## Calculated values of surface energy, band gap and density of states near the Fermi level for films that contain aluminium

Calculations with r2SCAN+D3(BJ) in the unnamed plane-wave code were made for 7 films that contain aluminium, and the surface energy, band gap and density of states near the Fermi level obtained from them are listed below.

| crystal | crystal structure | film | surface energy (J/m²) | band gap (eV) | DOS within 0.2 eV of the Fermi level (states/eV per atom) |
|---|---|---|---|---|---|
| Zn2Al7(10-10) | P-31m | 4.2 Å | 1.2 | 0.00 | 0.372 |
| ZrAl3(100) | I4/mmm | 6.0 Å | 2.1 | 0.00 | 0.602 |
| TiAlCu2(110) | Heusler | 4.2 Å | 2.3 | 0.00 | 0.881 |
| Ti2AlO5(001) | Cmcm | 14.5 Å | 1.9 | 0.00 | 0.522 |
| LiAl(110) | Fd-3m | 11.2 Å | 1.0 | 0.00 | 0.220 |
| HfAl2(10-10) | P6_3/mmc | 4.5 Å | 2.1 | 0.00 | 0.720 |
| Ti4Al5Ag(110) | P4/mmm | 4.0 Å | 1.9 | 0.00 | 1.351 |

The values of the surface energy spanned the range between LiAl(110), with 1.0 J/m², and TiAlCu2(110), with 2.3 J/m². The surface energy and the density of states near the Fermi level went largely together: a higher surface energy usually came with a higher density of states near the Fermi level. One exception was ZrAl3(100): its surface energy was higher than that of Ti4Al5Ag(110) (2.1 J/m² against 1.9 J/m²), yet its density of states near the Fermi level, 0.602 states/eV per atom, was lower than the 1.351 states/eV per atom of Ti4Al5Ag(110).